Calculated values of band gaps are given for 11 crystals of space group I-42d that contain sulfur. The calculations used HSE06@PBE in GPAW 26.7.0. Structures come from an earlier relaxation with PBEsol. The mean atomic mass is not a calculated result but follows from the formula.

| crystal | mean atomic mass (u) | band gap (eV) |
|---|---|---|
| InAgS2 | 71.7 | 1.375 |
| SnS2 | 60.9 | 2.784 |
| CsInS2 | 78.0 | 2.891 |
| KInS2 | 54.5 | 2.905 |
| NaInS2 | 50.5 | 2.979 |
| CaLa2S4 | 63.7 | 3.112 |
| MgCdS2 | 50.2 | 3.187 |
| Lu2MgS4 | 71.8 | 3.435 |
| NaGaS2 | 39.2 | 3.625 |
| SiS2 | 30.7 | 3.971 |
| LiGaS2 | 35.2 | 4.033 |

LiGaS2 has the largest band gap (4.033 eV), while InAgS2 has the smallest band gap (1.375 eV). The mean atomic mass and the band gap broadly run in opposite directions: crystals with a higher mean atomic mass generally have a smaller band gap. Compare Lu2MgS4 with KInS2: the mean atomic mass is 71.8 u against 54.5 u, so higher for Lu2MgS4, while the band gap of Lu2MgS4 is larger, 3.435 eV against 2.905 eV. InAgS2 and Lu2MgS4 have nearly the same mean atomic mass (71.7 u and 71.8 u) but clearly different band gap: 1.375 eV against 3.435 eV.